Table of minimum direct gap, maximum zone-centre phonon frequency without LO shift and mean nearest-neighbour distance for crystals of three elements

Calculations with LDA+U, performed in the unnamed plane-wave code, provide the minimum direct gap, maximum zone-centre phonon frequency without LO shift and mean nearest-neighbour distance of the 9 crystals of three elements tabulated below.

```
crystal           minimum direct gap (eV)  max. phonon at Γ, no LO shift (cm⁻¹)  mean nearest-neighbour distance (Å)
YAgO2 (P6_3/mmc)                      3.0                                 678.1                               2.0642
YAuO2 (P6_3/mmc)                      2.5                                 702.4                               2.0494
ZnSnO3 (R32)                          1.7                                 666.3                               2.0115
ZrGeO4 (P-4m2)                        1.2                                 719.5                               1.9362
YCuO2 (P6_3/mmc)                      3.5                                 737.0                               1.9222
LiYO2 (P6_3/mmc)                      3.4                                 912.0                               1.8754
ZrSiO4 (Cmmm)                         1.4                                 853.0                               1.8363
SnSiO4 (Cmmm)                         2.4                                 848.1                               1.8222
TiSiO4 (Cmmm)                         1.4                                 871.6                               1.8080
```

The crystals LiYO2 and ZnSnO3 mark the two ends of the range in maximum zone-centre phonon frequency without LO shift, with 912.0 cm⁻¹ and 666.3 cm⁻¹, respectively. The data suggest an inverse link between maximum zone-centre phonon frequency without LO shift and mean nearest-neighbour distance, in the sense that a smaller mean nearest-neighbour distance is mostly found together with a higher maximum zone-centre phonon frequency without LO shift.

A counterexample is provided by LiYO2 and SnSiO4. The former has the higher maximum zone-centre phonon frequency without LO shift, 912.0 cm⁻¹ as opposed to 848.1 cm⁻¹, but the larger mean nearest-neighbour distance, 1.8754 Å as opposed to 1.8222 Å. Along the series YCuO2 737.0 cm⁻¹, YAgO2 678.1 cm⁻¹, YAuO2 702.4 cm⁻¹, in which a single element is replaced by the next one down its group, the maximum zone-centre phonon frequency without LO shift does not change monotonically.